### Calculated minimum direct gaps for crystals of space group R3

Calculations with G0W0@PBE in VASP gave minimum direct gaps for 8 crystals of space group R3, as tabulated below. Crystal structures were relaxed beforehand with PBE. Unlike the other columns, mean atomic mass follows from the formula alone.

```
crystal    minimum direct gap (eV)  mean atomic mass (u)
LiTi2SbS6                    1.410                  41.7
NaLiNbPS6                    2.066                  34.6
GaIn3O6                      2.310                  51.0
MgHf2ZnO6                    5.625                  54.3
Sc2AlBiO6                    3.749                  42.2
Y2Sc3GaN6                    3.148                  38.9
NaLiNb2O6                    4.765                  31.2
Li2GeTeO6                    3.516                  31.0
```

Across these crystals, minimum direct gap and mean atomic mass vary without a clear connection. At the top of the minimum direct gap range is MgHf2ZnO6 with 5.625 eV. At the bottom is LiTi2SbS6 with 1.410 eV. The 5 entries that contain oxygen have an average minimum direct gap of 3.993 eV, compared with 2.208 eV for all other entries.